## Crystals with the wurtzite structure: lattice parameter c and volume per atom

What this table holds is the lattice parameter c and volume per atom of 10 crystals with the wurtzite structure. None of it is measured: every value comes from GFN1-xTB calculations run in tblite.

| crystal | c (Å) | volume per atom (Å³) |
|---|---|---|
| AgI | 7.657 | 35.98 |
| GeSn | 7.079 | 28.27 |
| InAs | 7.076 | 28.13 |
| AgCl | 7.033 | 27.68 |
| SiSn | 7.061 | 27.50 |
| InP | 6.973 | 26.71 |
| GaAs | 6.714 | 24.06 |
| BAs | 5.496 | 13.07 |
| BP | 5.336 | 11.98 |
| BN | 4.208 | 5.91 |

The lattice parameter c and the volume per atom go the same way on the whole, in that the larger the one, the larger the other, as a rule rather than without fail. Compare SiSn with AgCl. The lattice parameter c is larger for SiSn (7.061 Å against 7.033 Å), but the volume per atom of SiSn is smaller (27.50 Å³ against 27.68 Å³). In BN 4.208 Å, BP 5.336 Å, BAs 5.496 Å, one element steps down its group while the rest stay put, and each step raises the lattice parameter c. Of all the crystals here, the lattice parameter c is largest for AgI (7.657 Å) and smallest for BN (4.208 Å). The 3 crystals that contain boron have a mean lattice parameter c of 5.013 Å, while the others average 7.085 Å.